### Table of band gap, formation energy and mean nearest-neighbour distance for crystals of three elements

For 11 crystals of three elements, the band gap, formation energy and mean nearest-neighbour distance given below were calculated with PBE+D3 using GPAW 26.7.0.

```
crystal   structure  band gap (eV)  formation energy (eV/atom)  mean nearest-neighbour distance (Å)
Na3I2Cl       P-3m1           3.43                      -1.659                                 3.05
Al2GaAs3      I-4m2           1.21                      -0.438                                 2.47
ZnCdTe2        P3m1           0.78                      -0.406                                 2.69
In2SeS       P6_3mc           0.53                      -0.577                                 2.60
Al3SbP2        P3m1           0.32                      -0.407                                 2.42
Rb2KBi        F-43m           0.22                      -0.366                                 3.85
AlIn2As3       P3m1           0.16                      -0.305                                 2.55
Li2SnPb      P4/mmm           0.00                      -0.327                                 3.00
In3SbP2        P3m1           0.00                      -0.172                                 2.60
Al2BiAs        P3m1           0.00                      -0.130                                 2.57
Ga3SbP2        P3m1           0.00                      -0.277                                 2.43
```

Where the band gap is larger, the formation energy is usually lower. One departure from the trend concerns Al2GaAs3 and In2SeS. The band gap is 1.21 eV for Al2GaAs3 and 0.53 eV for In2SeS, while the formation energy is -0.438 eV/atom and -0.577 eV/atom respectively, so the formation energy of Al2GaAs3 is higher.

Calculations with PBE+D3 generally yield band gaps smaller than those found in experiment.